# A table of band gap, elastic constant C44, Young's modulus and volume per atom for crystals that contain lithium

For 8 crystals that contain lithium I computed the band gap, elastic constant C44, Young's modulus and volume per atom with PBEsol in the unnamed plane-wave code. The table gives the results.

```
crystal            band gap (eV)  C44 (GPa)  Young's modulus (GPa)  volume per atom (Å³)
LiGd (CsCl type)             0.0       26.4                   41.4                25.146
Li2CuPS4 (I-4)               2.1       30.4                   51.4                18.247
LiPbN (P4_2/mmc)             0.0        1.8                   31.1                16.564
Li4CuAuSb2 (R3m)             0.0       23.9                   73.8                16.228
LiRePb2O6 (Fm-3m)            1.2       54.7                  110.2                12.235
Li4TaV2BiO12 (R3)            1.4       41.2                  134.9                10.124
Li7SbO6 (R3)                 3.8       71.4                  142.5                 9.232
LiH (rock salt)              2.7       48.2                   95.6                 7.886
```

Of all entries, Li7SbO6 shows the highest elastic constant C44, at 71.4 GPa, while the lowest elastic constant C44 belongs to LiPbN, at 1.8 GPa. As a tendency, I see a higher Young's modulus in the crystals whose elastic constant C44 is higher. An exception to this tendency: LiGd has an elastic constant C44 of 26.4 GPa, above the 23.9 GPa of Li4CuAuSb2, but its Young's modulus (41.4 GPa) is lower than that of Li4CuAuSb2 (73.8 GPa). Split by whether they contain oxygen, the crystals give mean elastic constants C44 of 55.8 GPa (the 3 that do) and 26.1 GPa (the rest).